**Calculated volume per atom and density of crystals that contain titanium**

For 17 crystals that contain titanium I ran LDA calculations in VASP 6.6.1. The table shows the resulting volume per atom and density. The mean atomic mass in the table is taken from the formula and is not a calculation result. LDA usually gives volumes slightly smaller than measured, so the densities come out slightly too high. Calculations of this kind don't tell you whether all of these crystals can actually be made, and some of them exist only on paper.

```
crystal        structure  volume per atom (Å³)  mean atomic mass (u)  density (g/cm³)
TiSi         zinc blende                22.745                  38.0              2.8
TiBr2O            P4/mmm                23.248                  55.9              4.0
Ti2SiC             P-6m2                12.627                  34.0              4.5
TiTaNbAl9             Cm                15.296                  47.0              5.1
KLaTi2O6           Fm-3m                11.448                  37.0              5.4
ScTi6Mo            P-6m2                16.427                  53.5              5.4
ZrTiO4              P2_1                10.284                  33.8              5.5
TiVC2             P4/mmm                 9.100                  30.7              5.6
CaTi2PbO6         P4/mmm                11.398                  43.9              6.4
Ti2NbWO8            Immm                10.753                  41.7              6.4
Ti3Co3Si2Ge        P-62m                12.537                  49.9              6.6
BaCaHfTiO6           I-4                12.388                  50.0              6.7
Ba2HfTiO6           Amm2                13.350                  59.7              7.4
Ti3TaTe8           P-3m1                24.729                 112.1              7.5
ZrTiPb2O6            R3m                12.987                  64.9              8.3
Ti3Co7Mo3            R3m                11.968                  64.9              9.0
TiTaIr2           P4/mmm                14.882                 153.3             17.1
```

Crystals with a higher mean atomic mass mostly have a higher density as well, though not in every case. It doesn't hold for every pair. For TiBr2O I get a mean atomic mass of 55.9 u and a density of 4.0 g/cm³, for TiVC2 a mean atomic mass of 30.7 u and a density of 5.6 g/cm³, so TiBr2O has the higher mean atomic mass but its density is lower. TiBr2O has heavier atoms than TiVC2, yet it is less dense. The reason is that each atom in TiBr2O occupies 23.248 Å³, while in TiVC2 it occupies 9.100 Å³. Taking only the 3 crystals that contain tantalum, the average density is 9.9 g/cm³. The remaining crystals average 6.0 g/cm³. TiTaIr2 has the highest density in the table at 17.1 g/cm³, and TiSi has the lowest density at 2.8 g/cm³.